The volume per atom and bulk modulus in this table come from PBEsol calculations in VASP and cover 10 crystals that contain nickel.

\begin{tabular}{lrrr}
\hline
crystal & structure & volume per atom (Å³) & bulk modulus (GPa) \\
\hline
CoNiB2 & Pmn2\_1 & 7.70 & 304.2 \\
NiB & Pnma & 7.87 & 279.9 \\
FeNi2Pt & Pmma & 11.96 & 231.0 \\
NiPd3 & Cu3Au type & 13.62 & 204.2 \\
Co2NiSn & P4/mmm & 12.40 & 194.6 \\
MnNi2Sn & Heusler & 13.25 & 161.6 \\
Zr2NiPd & P4/mmm & 16.97 & 151.9 \\
NiSb & rock salt & 17.39 & 120.4 \\
MnNiAs2O6 & R3m & 11.80 & 105.6 \\
SrNi2Ge2 & I4/mmm & 17.35 & 80.6 \\
\hline
\end{tabular}

Where the bulk modulus is higher, the volume per atom is usually smaller. One case against the trend: for NiPd3 the bulk modulus is 204.2 GPa and the volume per atom is 13.62 Å³, for MnNiAs2O6 the bulk modulus is 105.6 GPa and the volume per atom is 11.80 Å³. The higher bulk modulus here comes with the larger volume per atom. Of all entries, CoNiB2 has the highest bulk modulus, at 304.2 GPa, and SrNi2Ge2 has the lowest, at 80.6 GPa.